**Summary of band gap and volume per atom in crystals that contain sodium**

Here we give calculated band gap and volume per atom for 7 crystals that contain sodium. All values come from SCAN runs in GPAW.

| crystal | structure | band gap (eV) | volume per atom (Å³) |
|---|---|---|---|
| NaPb3 | Cu3Au type | 0.0 | 28.627 |
| NaLi3 | Fm-3m | 0.0 | 25.115 |
| Na3P | P6_3/mmc | 1.0 | 22.937 |
| Na3TlF6 | Fm-3m | 4.1 | 15.686 |
| Na3InF6 | Fm-3m | 5.6 | 14.694 |
| Na3GaF6 | Fm-3m | 6.3 | 12.990 |
| NaSbN2 | R-3m | 2.1 | 12.441 |

In the series Na3GaF6 6.3 eV, Na3InF6 5.6 eV, Na3TlF6 4.1 eV, each step down the group brings a drop in band gap. As the band gap rises, the volume per atom mostly drops, though not in every case. Compare Na3InF6 and NaSbN2: Na3InF6 has the larger band gap, 5.6 eV against 2.1 eV, yet its volume per atom of 14.694 Å³ is larger than the 12.441 Å³ found for NaSbN2. Averaged over the 3 entries that contain fluorine, the band gap is 5.3 eV. For the rest it is 0.8 eV.